Formation energy and volume per atom of crystals that contain bismuth

The following table gives the formation energy and volume per atom for 10 crystals that contain bismuth. The values are results of WC calculations run in SIESTA.

```
crystal,formation energy (eV/atom),volume per atom (Å³)
AlBiO3 (R-3c),-2.2100,10.84
BiVO4 (P-4m2),-1.6328,11.71
ScGaBi2O6 (R3),-2.0149,12.85
NaLiBi2O6 (R3),-1.2332,13.72
NaZr2BiO6 (P4/mmm),-2.6333,13.86
InNi4Bi (F-43m),0.1770,14.34
GaGeBiS4 (I-4m2),-0.3015,21.77
TaNbBi2 (Cm),0.4648,22.84
NaHg2Bi (Heusler),-0.2108,24.54
Pt4Bi7Sb (R3),-0.1950,25.62
```

Crystals with a larger volume per atom tend to have a higher formation energy as well, although the relation is not strict. The trend does not hold for all pairs. The volume per atom of NaZr2BiO6 is larger than that of BiVO4 (13.86 Å³ against 11.71 Å³), but its formation energy is lower (-2.6333 eV/atom against -1.6328 eV/atom). A similar volume per atom does not imply a similar formation energy. For NaLiBi2O6 and NaZr2BiO6, the volume per atom is 13.72 Å³ and 13.86 Å³, respectively, while the formation energy is -1.2332 eV/atom and -2.6333 eV/atom.